We consider here 11 crystals of space group Pm that contain oxygen, whose mean nearest-neighbour distances were computed with PBE+D3(BJ) in VASP 6.6.1 and are listed in the table that follows. The mean atomic mass is not a result of the calculations but follows directly from the chemical formula.

| crystal | mean nearest-neighbour distance (Å) | mean atomic mass (u) |
|---|---|---|
| CrWO6 | 1.69 | 41.5 |
| Sb2AsPO8 | 1.70 | 39.8 |
| TaNb2VO10 | 1.82 | 41.3 |
| CrMoS3O3 | 1.86 | 36.5 |
| Nb2SbAsO8 | 1.88 | 42.5 |
| Al3GaC2O2 | 1.92 | 25.8 |
| MgSnO2 | 2.04 | 43.8 |
| ZrHfSe3O3 | 2.09 | 69.3 |
| CdSnO2 | 2.14 | 65.8 |
| MgSn5O6 | 2.15 | 59.5 |
| SnPb3O4 | 2.22 | 100.5 |

The mean atomic mass and the mean nearest-neighbour distance broadly rise together: where the one is higher, the other is usually larger as well. Compare CrWO6 with Al3GaC2O2. With 41.5 u against 25.8 u, CrWO6 has a higher mean atomic mass, yet its mean nearest-neighbour distance of 1.69 Å is smaller than the 1.92 Å of Al3GaC2O2. The extremes of mean nearest-neighbour distance are found in SnPb3O4 (2.22 Å) and CrWO6 (1.69 Å). It should be borne in mind that such calculations say nothing about whether every one of these crystals can be synthesised. Some are purely hypothetical.